Calculated distance to the site's neighbours, change in volume per atom and density of states near the Fermi level of point defects in crystals that contain niobium

The table lists the distance to the site's neighbours, change in volume per atom and density of states near the Fermi level of 8 point defects in crystals that contain niobium. We calculate all values with rev-vdW-DF2 in CP2K.

<table>
<tr><th>crystal</th><th>crystal structure</th><th>defect</th><th>mean distance to neighbours (Å)</th><th>change in volume (%)</th><th>DOS within 0.4 eV of the Fermi level (states/eV per atom)</th></tr>
<tr><td>Nb2AsP</td><td>Imm2</td><td>11.1% Si</td><td>2.60</td><td>0.33</td><td>0.34</td></tr>
<tr><td>NbC</td><td>rock salt</td><td>12.5% N</td><td>2.29</td><td>−0.37</td><td>0.34</td></tr>
<tr><td>NbS2</td><td>P6_3/mmc</td><td>25% P</td><td>2.37</td><td>0.49</td><td>0.50</td></tr>
<tr><td>NbMoSeS3</td><td>P3m1</td><td>Br-doped, cell of 24 atoms</td><td>2.69</td><td>1.36</td><td>0.29</td></tr>
<tr><td>Hf2TaNbC4</td><td>P2/m</td><td>25% B</td><td>2.30</td><td>2.59</td><td>0.26</td></tr>
<tr><td>Ta3NbS8</td><td>C2/m</td><td>6.25% P</td><td>2.47</td><td>0.32</td><td>0.46</td></tr>
<tr><td>NbSnSeS3</td><td>P3m1</td><td>16.7% Cl</td><td>2.64</td><td>1.39</td><td>0.42</td></tr>
<tr><td>HfNbS4</td><td>P-3m1</td><td>6.25% Bi</td><td>3.00</td><td>3.84</td><td>0.35</td></tr>
</table>

With 0.50 states/eV per atom, NbS2 with 25% P reaches the highest density of states near the Fermi level of the set. Hf2TaNbC4 with 25% B marks the other end with 0.26 states/eV per atom. In this set, the density of states near the Fermi level does not follow the change in volume per atom in any evident way. For the 5 entries that contain sulfur, the average density of states near the Fermi level comes to 0.40 states/eV per atom, while the remaining entries average 0.31 states/eV per atom.